Below are the density of states near the Fermi level and net spin moment per atom for 13 films with (001) faces. All values are my own calculations, done with PBEsol in the unnamed plane-wave code.

| crystal | crystal structure | film | DOS within 0.2 eV of the Fermi level (states/eV per atom) | net moment per atom (μB) |
|---|---|---|---|---|
| GaMo4S8(001) | F-43m | 4.8 Å | 0.378 | 0.0 |
| Ti2CrN3(001) | Immm | 13.1 Å | 0.382 | 0.4 |
| FeNi3Si4(001) | – | 9 Å, Fe at the surface | 0.470 | 0.1 |
| LaMnSi2(001) | Cmcm | 6.0 Å | 0.586 | 0.6 |
| MnSi(001) | P2_13 | 6.7 Å | 0.600 | 0.8 |
| NbMnSi2(001) | P2_1 | 9.5 Å | 0.666 | 0.3 |
| FeCo(001) | Imma | 7.9 Å | 0.802 | 2.2 |
| FeNi2Cu(001) | – | 9 Å, Cu at the surface | 0.886 | 0.9 |
| Fe2Ni(001) | I4/mmm | 11.1 Å | 0.899 | 1.9 |
| Fe(001) | bcc | 17.0 Å | 1.127 | 2.3 |
| FeCo2(001) | Cmcm | 6.1 Å | 1.156 | 2.0 |
| Mn4Fe9Co2(001) | – | 13 Å, Co at the surface | 1.203 | 1.8 |
| CoRh(001) | – | 8 Å, Co at the surface | 1.454 | 1.2 |

On the whole, the density of states near the Fermi level is higher where the net spin moment per atom is larger. I note FeCo(001) against CoRh(001) as an exception: the net spin moment per atom is 2.2 μB vs. 1.2 μB, so the net spin moment per atom of FeCo(001) is larger, while its density of states near the Fermi level, 0.802 states/eV per atom, is lower than the 1.454 states/eV per atom I get for CoRh(001). Among the entries, 4 crystals contain cobalt. Their mean density of states near the Fermi level is 1.154 states/eV per atom, while the others average 0.666 states/eV per atom.